The table below lists the calculated volume per atom and effective hole mass of 13 crystals of two elements. All values were obtained with r2SCAN+D3(BJ) in GPAW.

| crystal | volume per atom (Å³) | hole mass (mₑ) |
|---|---|---|
| HgTe (P3_221) | 30.97 | 0.647 |
| SnO (Pmn2_1) | 19.36 | 0.722 |
| ScCl3 (R-3) | 25.22 | 1.510 |
| Mg2C (antifluorite) | 13.07 | 0.392 |
| PtO2 (CdI2 type) | 11.46 | 2.415 |
| Si3N4 (P6_3/m) | 10.39 | 1.017 |
| MoS2 (P6_3/mmc) | 17.86 | 0.726 |
| BeCl2 (Ibam) | 21.31 | 2.858 |
| BiI (C2/m) | 40.88 | 0.493 |
| PbTe (zinc blende) | 47.43 | 0.439 |
| PI3 (P6_3) | 40.46 | 1.873 |
| SI2 (rutile) | 38.17 | 1.124 |
| HgO (P3_221) | 16.11 | 1.555 |

The data give no clear sign that the effective hole mass depends on the volume per atom in this set.